None of the numbers in this table were measured. They are the band gaps of 9 crystals of space group C2 that contain oxygen, computed with r2SCAN in GPAW. Unlike the other columns, the mean atomic mass requires no calculation of the crystal. The formula alone fixes it.

```json
[
  {"crystal": "Tl3Cu5O4", "mean atomic mass (u)": 82.91, "band gap (eV)": 1.03},
  {"crystal": "LuScTa2O8", "mean atomic mass (u)": 59.15, "band gap (eV)": 4.30},
  {"crystal": "GeSnO4", "mean atomic mass (u)": 42.56, "band gap (eV)": 3.21},
  {"crystal": "ZnGe2SnO7", "mean atomic mass (u)": 40.12, "band gap (eV)": 2.88},
  {"crystal": "HfSi2O6", "mean atomic mass (u)": 36.74, "band gap (eV)": 5.80},
  {"crystal": "CdSi2SnO7", "mean atomic mass (u)": 36.30, "band gap (eV)": 3.55},
  {"crystal": "Si4GeSnO12", "mean atomic mass (u)": 27.54, "band gap (eV)": 4.60},
  {"crystal": "ZrSi2O6", "mean atomic mass (u)": 27.04, "band gap (eV)": 5.93},
  {"crystal": "TiSi2O6", "mean atomic mass (u)": 22.23, "band gap (eV)": 4.82}
]
```

No crystal here exceeds ZrSi2O6 in band gap, which reaches 5.93 eV, and none falls below Tl3Cu5O4, at 1.03 eV. Crystals with a larger band gap tend to have a lower mean atomic mass. Compare LuScTa2O8 and ZnGe2SnO7: the band gap is larger for LuScTa2O8 (4.30 eV, against 2.88 eV), while the mean atomic mass is higher (59.15 u, against 40.12 u). If we separate the 5 crystals that contain silicon from the rest, the mean band gap comes to 4.94 eV for that group and 2.85 eV for the others. Consider TiSi2O6 4.82 eV, ZrSi2O6 5.93 eV, HfSi2O6 5.80 eV. As one element moves down its group, the band gap goes up at some steps and down at others.

One limitation applies throughout: calculations like these do not establish that each crystal can be made, and some are purely hypothetical.